Table of mean nearest-neighbour distance, formation energy and density for crystals that contain niobium

Using the unnamed code and r2SCAN, we calculated the mean nearest-neighbour distance, formation energy and density for 10 crystals that contain niobium, and the table shows the results.

```
crystal,mean nearest-neighbour distance (Å),formation energy (eV/atom),density (g/cm³)
NbCo6W (P-6m2),2.460,0.045,11.5
TaNbC2 (P-6),2.158,-0.192,10.1
ScNb3Al12 (P4mm),2.767,-0.415,4.2
TaNbMo2As8 (Pm),2.579,-0.416,8.4
NbN (wurtzite),1.973,-0.901,6.8
NbVN2 (P-6),2.124,-1.282,7.3
Ti2NbCN2 (I4mm),2.111,-1.441,6.2
NaLiNb2O6 (C2/c),1.956,-2.722,3.9
Ta3NbO8 (Cm),1.962,-2.730,8.1
SrSc2NbO6 (R32),2.007,-3.144,4.8
```

ScNb3Al12 has the largest mean nearest-neighbour distance in the table, at 2.767 Å, and NaLiNb2O6 the smallest, at 1.956 Å. A larger mean nearest-neighbour distance mostly comes with a higher formation energy. The trend does not hold for ScNb3Al12 and NbCo6W. With 2.767 Å against 2.460 Å, ScNb3Al12 is the one whose mean nearest-neighbour distance is larger, but its formation energy is lower (-0.415 eV/atom against 0.045 eV/atom). Take NbN and NaLiNb2O6. Their mean nearest-neighbour distances are almost equal, at 1.973 Å and 1.956 Å, while their formation energies, at -0.901 eV/atom and -2.722 eV/atom, are clearly different.